The table below lists the density, effective electron mass, mean nearest-neighbour distance and minimum direct gap of 8 crystals of space group Pmm2, calculated with PBEsol in Quantum ESPRESSO.

| crystal | density (g/cm³) | electron mass (mₑ) | mean nearest-neighbour distance (Å) | minimum direct gap (eV) |
|---|---|---|---|---|
| YAlIn2N4 | 6.9 | 0.09 | 2.220 | 0.4 |
| KLiTa2O6 | 6.7 | 0.47 | 2.027 | 2.3 |
| BaSrTiSnO6 | 6.2 | 0.57 | 2.109 | 3.1 |
| SrMgHfTiO6 | 5.5 | 0.79 | 1.993 | 2.8 |
| MgZn5Te6 | 5.4 | 0.10 | 2.639 | 1.4 |
| Zn4TeSe2S | 5.3 | 0.10 | 2.404 | 0.9 |
| Mg2Cd4Te5Se | 5.1 | 0.10 | 2.760 | 1.0 |
| AlGaAsP | 3.9 | 0.31 | 2.393 | 1.3 |

The largest mean nearest-neighbour distance in the table belongs to Mg2Cd4Te5Se (2.760 Å), the smallest to SrMgHfTiO6 (1.993 Å). A larger mean nearest-neighbour distance mostly goes together with a smaller effective electron mass in this table. One departure from the trend concerns MgZn5Te6 and YAlIn2N4. With a mean nearest-neighbour distance of 2.639 Å, MgZn5Te6 lies above YAlIn2N4 at 2.220 Å, but its effective electron mass, 0.10 mₑ, is larger than that of YAlIn2N4, 0.09 mₑ.